# Table of band gaps for crystals of space group R3 that contain oxygen

PBE calculations in FLEUR MaX-R8.1 give the band gaps of the 7 crystals of space group R3 that contain oxygen listed here. All structures had first been relaxed, using LDA. The mean atomic mass needs no calculation beyond the formula.

| crystal | mean atomic mass (u) | band gap (eV) |
|---|---|---|
| ScAlGaInO6 | 35.25 | 3.41 |
| YSc2InO6 | 38.96 | 3.88 |
| MgZnGe2O6 | 33.09 | 3.27 |
| AlGa2InO6 | 37.72 | 3.00 |
| LaLuScAlO6 | 48.18 | 4.66 |
| Ga3InO6 | 42.00 | 2.45 |
| Al2GaInO6 | 33.45 | 3.41 |

Here the mean atomic mass says little about the band gap. The largest band gap in the table belongs to LaLuScAlO6, 4.66 eV, the smallest to Ga3InO6, 2.45 eV.